Calculated gap between filled and empty levels, distance to the site's neighbours and maximum atomic spin moment for ruthenium-doped crystals

Listed below are 14 ruthenium-doped crystals together with their gap between filled and empty levels, distance to the site's neighbours and maximum atomic spin moment. All values were obtained from r2SCAN calculations performed in the unnamed code.

| crystal | crystal structure | defect | gap between filled and empty levels (eV) | mean distance to neighbours (Å) | max. spin moment of an atom (μB) |
|---|---|---|---|---|---|
| LiNbO3 | R-3 | Ru-doped, cell of 40 atoms | 1.8 | 1.97 | 1.665 |
| SnO2 | P4_2/mnm | Ru-doped, cell of 24 atoms | 0.9 | 2.01 | 1.311 |
| LiLa2FeO6 | R-3 | Ru-doped, cell of 40 atoms | 0.9 | 1.94 | 2.471 |
| V2O5 | Pmmn | Ru-doped, cell of 28 atoms | 0.6 | 1.89 | 0.409 |
| GaCuSe2 | I-42d | Ru-doped, cell of 40 atoms | 0.3 | 2.49 | 1.975 |
| CuSbS2 | Pnma | Ru-doped, cell of 32 atoms | 0.1 | 2.36 | 0.619 |
| CuInS2 | I-42d | Ru-doped, cell of 40 atoms | 0.1 | 2.39 | 1.907 |
| SnS2 | Fd-3m | Ru-doped, cell of 24 atoms | 0.1 | 2.40 | 1.263 |
| ZnS | P6_3mc | Ru-doped, cell of 48 atoms | 0.0 | 2.34 | 1.310 |
| CdTe | zinc blende | Ru-doped, cell of 32 atoms | 0.0 | 2.63 | 1.513 |
| ZnTe | zinc blende | Ru-doped, cell of 32 atoms | 0.0 | 2.62 | 1.466 |
| Cu2ZnSnS4 | I-4 | Ru-doped, cell of 40 atoms | 0.0 | 2.31 | 1.191 |
| InSb | zinc blende | Ru-doped, cell of 32 atoms | 0.0 | 2.56 | 0.629 |
| InCuSe2 | I-42d | Ru-doped, cell of 32 atoms | 0.0 | 2.42 | 0.859 |

Within the table, the distance to the site's neighbours is largest for Ru-doped CdTe, at 2.63 Å, and smallest for Ru-doped V2O5, at 1.89 Å. As a tendency, the distance to the site's neighbours is smaller for crystals whose gap between filled and empty levels is larger.

One case that departs from this is Ru-doped GaCuSe2, whose gap between filled and empty levels of 0.3 eV exceeds the 0.0 eV of Ru-doped Cu2ZnSnS4, while its distance to the site's neighbours of 2.49 Å is larger than the 2.31 Å of Ru-doped Cu2ZnSnS4. A further exception concerns Ru-doped SnS2 and Ru-doped ZnS. Ru-doped SnS2 has the larger gap between filled and empty levels (0.1 eV against 0.0 eV), yet its distance to the site's neighbours is larger (2.40 Å against 2.34 Å). The mean distance to the site's neighbours is 1.95 Å for the 4 crystals that contain oxygen and 2.45 Å for the rest of the table.